This table collects calculated bulk modulus, volume per atom and shear modulus for 15 crystals of four elements, obtained with MACE-MPA-0 in MACE 0.3.16.

<table>
<tr><th>crystal</th><th>structure</th><th>bulk modulus (GPa)</th><th>volume per atom (Å³)</th><th>shear modulus (GPa)</th></tr>
<tr><td>TiMo3C3N</td><td>P3m1</td><td>330.5</td><td>10.4</td><td>115.5</td></tr>
<tr><td>HfWSn2O8</td><td>Pmmm</td><td>186.0</td><td>12.7</td><td>76.0</td></tr>
<tr><td>Na3Ta2NbO9</td><td>P-3m1</td><td>184.4</td><td>12.7</td><td>100.9</td></tr>
<tr><td>ZnAlNi6C2</td><td>P4/mmm</td><td>182.1</td><td>10.6</td><td>67.4</td></tr>
<tr><td>Al3CoNiPt</td><td>C2/m</td><td>181.8</td><td>12.8</td><td>51.2</td></tr>
<tr><td>Ta2NbCo2Cu</td><td>I4/mmm</td><td>176.2</td><td>14.5</td><td>50.5</td></tr>
<tr><td>TaNbGa2O8</td><td>I-42d</td><td>170.5</td><td>12.6</td><td>53.3</td></tr>
<tr><td>TiAl2CoNi2</td><td>Amm2</td><td>158.2</td><td>12.4</td><td>53.8</td></tr>
<tr><td>Ni3Au2Pd2Pt</td><td>Fmm2</td><td>156.9</td><td>14.6</td><td>47.7</td></tr>
<tr><td>Ti4In2NO</td><td>P-3m1</td><td>137.5</td><td>14.5</td><td>69.4</td></tr>
<tr><td>CaMg5W2O12</td><td>P-1</td><td>129.9</td><td>11.4</td><td>67.9</td></tr>
<tr><td>HfTiZnPd</td><td>P4mm</td><td>105.8</td><td>17.1</td><td>26.2</td></tr>
<tr><td>CaCoNiP2</td><td>I-4m2</td><td>98.8</td><td>14.1</td><td>66.9</td></tr>
<tr><td>Cu6Ag6Sn3Sb</td><td>Pmm2</td><td>77.5</td><td>17.2</td><td>18.3</td></tr>
<tr><td>BaLaZn2Ge2</td><td>P-6m2</td><td>48.0</td><td>25.7</td><td>31.6</td></tr>
</table>

The shear modulus of TiMo3C3N, 115.5 GPa, is the highest value in the table, and that of Cu6Ag6Sn3Sb, 18.3 GPa, is the lowest. The shear modulus and the volume per atom tend to move in opposite directions: a higher shear modulus usually goes with a smaller volume per atom. The tendency does not hold for Ti4In2NO and TaNbGa2O8. Although the shear modulus of Ti4In2NO is higher (69.4 GPa against 53.3 GPa), its volume per atom is larger (14.5 Å³ against 12.6 Å³). For the 3 crystals that contain zinc, the mean shear modulus comes to 41.7 GPa. The remaining crystals have a mean of 64.3 GPa.